Here are minimum direct gaps for 7 crystals of space group P-4m2. The calculations used LDA and were carried out in ABINIT. Before these calculations, all structures had been relaxed with PBEsol. Unlike the other columns, the mean atomic mass needs no calculation. It is fixed by the formula.

\begin{tabular}{lrr}
\hline
crystal & mean atomic mass (u) & minimum direct gap (eV) \\
\hline
Zn4Te3Se & 90.4 & 0.933 \\
Cd4Se3S & 89.8 & 0.417 \\
GaAlAs2 & 61.6 & 0.871 \\
InAlN2 & 42.5 & 1.210 \\
NbAlO4 & 30.6 & 2.233 \\
MgZnO2 & 30.4 & 1.960 \\
AlBN2 & 16.5 & 3.008 \\
\hline
\end{tabular}

The minimum direct gap ranges from 0.417 eV for Cd4Se3S to 3.008 eV for AlBN2. The minimum direct gaps mostly run against the mean atomic masses. A crystal with a higher mean atomic mass usually has a smaller minimum direct gap. Compare Zn4Te3Se with Cd4Se3S. The mean atomic mass of Zn4Te3Se, 90.4 u, is higher than the 89.8 u of Cd4Se3S. The minimum direct gap of Zn4Te3Se, 0.933 eV, is larger than the 0.417 eV of Cd4Se3S. This goes against the tendency.